For 8 sheets that contain indium, the band gap, ionisation energy and electron affinity given below were obtained from PBEsol+D3 calculations carried out in GPAW. The calculations were performed on structures relaxed beforehand with PBE+D3(BJ).

<table>
<tr><th>crystal</th><th>form</th><th>band gap (eV)</th><th>ionisation energy (eV)</th><th>electron affinity (eV)</th></tr>
<tr><td>InTe</td><td>2 layers</td><td>0.95</td><td>4.9</td><td>3.92</td></tr>
<tr><td>In2SeS</td><td>2 layers</td><td>1.07</td><td>6.0</td><td>4.91</td></tr>
<tr><td>InSe</td><td>single layer</td><td>1.69</td><td>5.5</td><td>3.78</td></tr>
<tr><td>GaInSe2</td><td>4 layers</td><td>0.61</td><td>5.5</td><td>4.85</td></tr>
<tr><td>InClO</td><td>2 layers</td><td>2.48</td><td>7.7</td><td>5.20</td></tr>
<tr><td>InBiSe3</td><td>single layer</td><td>0.58</td><td>5.7</td><td>5.14</td></tr>
<tr><td>InBr3</td><td>single layer</td><td>2.88</td><td>7.3</td><td>4.40</td></tr>
<tr><td>In2PBr</td><td>single layer</td><td>0.25</td><td>5.3</td><td>5.06</td></tr>
</table>

The largest band gap in the table belongs to InBr3 (2.88 eV), the smallest band gap to In2PBr (0.25 eV). Ionisation energy and band gap are positively correlated in this set: crystals whose ionisation energy is higher mostly have a larger band gap. The trend does not hold for InBiSe3 and InTe. Although the ionisation energy of InBiSe3, 5.7 eV, is higher than that of InTe, 4.9 eV, the band gap of InBiSe3 (0.58 eV) is smaller than that of InTe (0.95 eV).